Below are the density of states near the Fermi level, mean nearest-neighbour distance, work function and surface energy of 8 films with (010) faces. The values come from PBEsol calculations done in Quantum ESPRESSO, not from measurement.

```
crystal	crystal structure	film	DOS within 0.2 eV of the Fermi level (states/eV per atom)	mean nearest-neighbour distance (Å)	work function (eV)	surface energy (J/m²)
ScVB2(010)	P2_1/m	7.6 Å	0.736	2.00	3.602	2.906
Fe3Co2(010)	Fmmm	7.9 Å	1.067	2.39	5.049	2.691
NiCu5(010)	Cmmm	5.3 Å	0.358	2.46	4.786	1.825
Zr2HfAl3Ni3(010)	Amm2	17.7 Å	0.582	2.53	3.778	2.330
AgAu2(010)	Immm	8.2 Å	0.291	2.84	4.883	1.195
VCo2NiSi2(010)	P2_1/m	7.1 Å	0.811	2.26	4.875	2.731
TiSi(010)	Cmmm	10.3 Å	0.729	2.62	3.711	1.404
ZrTiC2(010)	Pmmn	9.0 Å	0.161	2.18	4.186	1.744
```

As a rule, the mean nearest-neighbour distance tends to be smaller where the surface energy is higher. Against the tendency, the mean nearest-neighbour distance of Fe3Co2(010) is larger than that of ZrTiC2(010) (2.39 Å against 2.18 Å), even though Fe3Co2(010) has the higher surface energy (2.691 J/m² against 1.744 J/m²). At the top of the range in surface energy sits ScVB2(010) with 2.906 J/m², and at the bottom AgAu2(010) with 1.195 J/m².